Overview of crystals of three elements with calculated net spin moments per atom

The table lists the net spin moments per atom of 13 crystals of three elements, calculated with PBE in GPAW. All calculations use structures relaxed beforehand with PBEsol. The mean atomic mass column derives from the formula of each crystal, not from the calculations.

| crystal | structure | net moment per atom (μB) | mean atomic mass (u) |
|---|---|---|---|
| Fe9PtSn2 | Cmmm | 1.75 | 78 |
| Mn3CuC | Pm-3m | 1.37 | 48 |
| Fe6PdSn4 | R-3m | 1.09 | 83 |
| MnFe7B4 | Cmm2 | 1.00 | 41 |
| Fe3CoB4 | C222 | 0.52 | 34 |
| V2AgSb3 | P-4m2 | 0.30 | 96 |
| Ti2AlAg | I4/mmm | 0.29 | 58 |
| TiRuO4 | P2_1/c | 0.10 | 35 |
| Mn2PCl | Cm | 0.00 | 44 |
| CeB3C3 | R3m | 0.00 | 30 |
| MnCuSb | I-4m2 | 0.00 | 80 |
| MnHgS2 | Cm | 0.00 | 80 |
| MnZnTe2 | P-4m2 | 0.00 | 94 |

The 4 crystals that contain iron have a mean net spin moment per atom of 1.09 μB, the others a mean of 0.23 μB. Across these crystals, knowing the mean atomic mass tells little about the net spin moment per atom.